All 8 point defects in crystals that contain cadmium in the table were calculated in VASP 6.6.1 with PBEsol, and the gap between filled and empty levels and defect formation energy given are the resulting values.

```
crystal       crystal structure                                                                             defect  gap between filled and empty levels (eV)  defect formation energy (eV)
CdS                 zinc blende                                                   H interstitial, cell of 33 atoms                                       0.0                          1.64
KCd4P3                     R-3m  P vacancy (4-fold site), −3% biaxial strain in the (0001) plane, cell of 31 atoms                                       0.0                          1.29
MgZn2CdO4                    Pm                                                   H interstitial, cell of 33 atoms                                       0.0                          0.32
Cd2AsP3                      C2                                          P vacancy (next to 2 P), cell of 23 atoms                                       0.0                          1.89
MgZnCd2Te3Se                 P1                                                   H interstitial, cell of 33 atoms                                       0.0                          1.79
CdHClO                   P6_3mc                                                  Cd interstitial, cell of 33 atoms                                       0.7                          2.28
ZnCd4Te5                    R3m                                         Te vacancy (site 2 of 5), cell of 29 atoms                                       0.7                          2.46
ZnCdTe2                   I-42d                                                  Te interstitial, cell of 33 atoms                                       0.8                          1.91
```

The Te vacancy in ZnCd4Te5 has the highest defect formation energy in the table, at 2.46 eV, while the H interstitial in MgZn2CdO4 has the lowest defect formation energy, at 0.32 eV. A higher defect formation energy tends to go with a larger gap between filled and empty levels, although not in every case. This does not hold for the Te vacancy in ZnCd4Te5 and the Te interstitial in ZnCdTe2. The defect formation energy of the Te vacancy in ZnCd4Te5 is higher (2.46 eV against 1.91 eV), but its gap between filled and empty levels of 0.7 eV is smaller than the 0.8 eV of the Te interstitial in ZnCdTe2. The mean defect formation energy is 2.05 eV for the 3 crystals that contain tellurium and 1.48 eV for all the others. These are neutral defects. Their energies assume that atoms are exchanged with the pure elements.